## Crystals that contain oxygen: birefringence, electronic permittivity and minimum direct gap

The table lists the birefringence, electronic permittivity and minimum direct gap of 12 crystals that contain oxygen, all calculated with LDA in Quantum ESPRESSO. All structures here are relaxed beforehand with PBEsol.

```
crystal,structure,"birefringence, extraordinary less ordinary index",electronic relative permittivity,minimum direct gap (eV)
TiO2,P4_2/nmc,-0.4470,8.098,2.42
BaTiB2O6,R-3,-0.2587,4.198,2.57
RbScO2,R-3m,-0.1393,4.107,3.56
YAuO2,P6_3/mmc,-0.1300,5.698,2.58
ZrO2,P4_2/nmc,-0.1282,5.578,4.07
YClO,P4/nmm,-0.0610,4.447,4.81
SrTiO3,R3m,-0.0189,6.224,2.28
BeO,rock salt,0.0000,3.671,8.78
CO2,P4_12_12,0.0060,3.303,6.62
BeO,wurtzite,0.0170,3.098,7.63
La2SeO2,P-3m1,0.0188,5.727,2.42
HfO2,P4_2/mnm,0.1300,4.646,3.90
```

We find the highest electronic permittivity for TiO2, at 8.098, and the lowest electronic permittivity for BeO (wurtzite), at 3.098. The electronic permittivity and the minimum direct gap mostly move in opposite directions in this table.

Compare ZrO2 and BaTiB2O6. The electronic permittivity of ZrO2 is higher, 5.578 against 4.198, but its minimum direct gap is larger: 4.07 eV against 2.57 eV. The mean electronic permittivity comes to 6.173 for the 3 crystals that contain titanium, against 4.475 for the rest.